For each of 10 crystals of space group R-3m that contain nitrogen, the table gives elastic constant C12 and Debye temperature. Values are results of PET-MAD-S 1.6 calculations carried out with UPET.

| crystal | C12 (GPa) | elastic Debye temperature (K) |
|---|---|---|
| YGaN2 | 138.6 | 446 |
| Zr4HfN5 | 110.1 | 568 |
| ZrMoN2 | 192.3 | 465 |
| Ti2N | 92.8 | 531 |
| ScHfN2 | 106.1 | 619 |
| Y4GaN5 | 114.8 | 517 |
| Y2In5N7 | 107.3 | 498 |
| MgGeN2 | 143.3 | 825 |
| Hf3Si3N8 | 145.2 | 664 |
| ZrAlN2 | 169.6 | 756 |

Within this set, the elastic constant C12 does not follow the Debye temperature in any evident way.